Below are 8 crystals that contain indium with their band gaps. The values come from PBE calculations run in SIESTA. The structures come from an earlier relaxation with PBEsol. No calculation lies behind the mean atomic mass. It follows directly from the formula.

| crystal | mean atomic mass (u) | band gap (eV) |
|---|---|---|
| Sc2InN3 (C2/m) | 41 | 0.84 |
| GaIn2BN4 (P3m1) | 46 | 0.52 |
| YScIn2N4 (R-3m) | 52 | 1.09 |
| GaInP2 (Cm) | 62 | 1.17 |
| Li4In2CoAu (R3m) | 64 | 0.00 |
| AlIn4BAs6 (P3m1) | 79 | 0.00 |
| In2AsN (R3m) | 80 | 0.00 |
| InNi2Sb (Pmn2_1) | 88 | 0.00 |

Crystals with a higher mean atomic mass tend to have a smaller band gap. Not every crystal fits. GaInP2 has the higher mean atomic mass (62 u, against 41 u for Sc2InN3) but the larger band gap (1.17 eV, against 0.84 eV). Whether all of these crystals can be made is not answered by such calculations. Some exist only on paper.